Shear modulus and elastic constant C33 across crystals of space group R3m

This page collects 14 crystals of space group R3m together with their shear modulus and elastic constant C33, which we calculated with PET-OMat-S+D3(BJ) using UPET 0.3.1.

| crystal | shear modulus (GPa) | C33 (GPa) |
|---|---|---|
| Bi2TeSeS | 18.3 | 40.1 |
| Cd2TeSe | 11.7 | 68.4 |
| Mg5TeSe2S2 | 15.1 | 77.1 |
| Cd5TeSe2S2 | 13.4 | 80.2 |
| GaInSe3 | 17.7 | 50.2 |
| Al2AsP | 42.5 | 155.6 |
| Ti2InNi2P | 65.7 | 222.2 |
| Y2ScAlN4 | 112.9 | 391.1 |
| GaInBiAs | 22.5 | 91.6 |
| Mo2TeSeS2 | 36.3 | 57.3 |
| ScSbTe2S | 24.4 | 63.7 |
| Y2ScGaN4 | 74.2 | 338.7 |
| HgCdTe2 | 11.8 | 63.6 |
| Y2ScInN4 | 104.0 | 319.6 |

Looking at the shear modulus, the values span from 11.7 GPa for Cd2TeSe to 112.9 GPa for Y2ScAlN4. As a rule of thumb for this table, a higher shear modulus goes along with a higher elastic constant C33, though not in every case. Bi2TeSeS and Cd2TeSe break the pattern: Bi2TeSeS has the higher shear modulus of the two (18.3 GPa versus 11.7 GPa), and still its elastic constant C33 (40.1 GPa) is lower than that of Cd2TeSe (68.4 GPa). Moving down the group in the series Y2ScAlN4 112.9 GPa, Y2ScGaN4 74.2 GPa, Y2ScInN4 104.0 GPa, the shear modulus does not change monotonically. The 3 crystals that contain yttrium have a mean shear modulus of 97.0 GPa, while the others average 25.4 GPa.